# Data on Poisson's ratio, elastic constant C44, elastic constant C12 and shear modulus for crystals that contain gallium

Calculations with PET-MAD-S 1.6 in UPET supplied the Poisson's ratio, elastic constant C44, elastic constant C12 and shear modulus shown here for 17 crystals that contain gallium.

```
crystal             Poisson's ratio  C44 (GPa)  C12 (GPa)  shear modulus (GPa)
YGaN2 (P4/mmm)               0.2268        114         89                119.4
GaH2F (P4/mmm)               0.2292         29         22                 48.8
Ga5As2P3 (R3m)               0.2375         40         42                 45.7
GaAs (wurtzite)              0.2382         33         41                 40.3
Ga2AsP (P3m1)                0.2386         37         45                 44.7
LiLaGa3 (I-4m2)              0.2407         45         44                 39.6
AlGa7Sb4As4 (P3m1)           0.2470         29         36                 34.1
Al3Ga2As5 (R3m)              0.2508         35         40                 39.9
Ga3In2Sb5 (R3m)              0.2661         22         27                 24.9
Ga4CdSb4Se (R3m)             0.2715         23         30                 25.8
Ga3In2As4N (R3m)             0.2717         31         42                 37.0
Al3GaSb4 (P-43m)             0.2769         35         39                 26.4
GaIn2As2P (I-4m2)            0.2800         42         25                 31.1
Ga2InN3 (I-4m2)              0.2837        120         57                 86.1
GaIn6As5P2 (R3m)             0.3003         24         41                 27.2
Ga2Mo (P6_3/mmc)             0.3347         82        134                 51.0
AgGaS2 (I-42d)               0.3562         25         56                 19.8
```

At 119.4 GPa, the shear modulus of YGaN2 is the highest listed. AgGaS2 sits at the other end with 19.8 GPa. Shear modulus and elastic constant C44 tend to rise together here: where the shear modulus is higher, the elastic constant C44 is usually higher too. For GaH2F (shear modulus 48.8 GPa, elastic constant C44 29 GPa) and GaIn2As2P (shear modulus 31.1 GPa, elastic constant C44 42 GPa), the tendency fails: the higher shear modulus belongs to GaH2F, yet its elastic constant C44 is lower. Splitting the table, the 3 crystals that contain nitrogen average 80.8 GPa in shear modulus, while the others average 35.7 GPa.